For 7 hafnium interstitials, the gap between filled and empty levels and maximum shift of a host atom given below were calculated with PBE in VASP.

```
crystal,crystal structure,defect,gap between filled and empty levels (eV),max. shift of a host atom (Å)
ZrHfO4,P-4m2,"Hf interstitial, cell of 25 atoms",0.7,0.23
HfO2,I4_1/amd,"Hf interstitial, cell of 31 atoms",0.9,0.32
ZrHfGe2O8,I-4,"Hf interstitial, cell of 25 atoms",1.2,0.97
HfPtSi,Pnma,"Hf interstitial, cell of 25 atoms",0.0,2.02
HfZnSb2,R3m,"Hf interstitial, cell of 29 atoms",0.0,2.38
ZrHf3O8,P-42m,"Hf interstitial, cell of 25 atoms",1.1,2.52
Li2HfF6,P-31m,"Hf interstitial, cell of 28 atoms",0.6,3.68
```

Between the maximum shift of a host atom and the gap between filled and empty levels of these crystals there is no clear connection. The 4 crystals that contain oxygen have a mean maximum shift of a host atom of 1.01 Å, the others one of 2.69 Å. Among these crystals, the maximum shift of a host atom is largest for the Hf interstitial in Li2HfF6 (3.68 Å) and smallest for the Hf interstitial in ZrHfO4 (0.23 Å).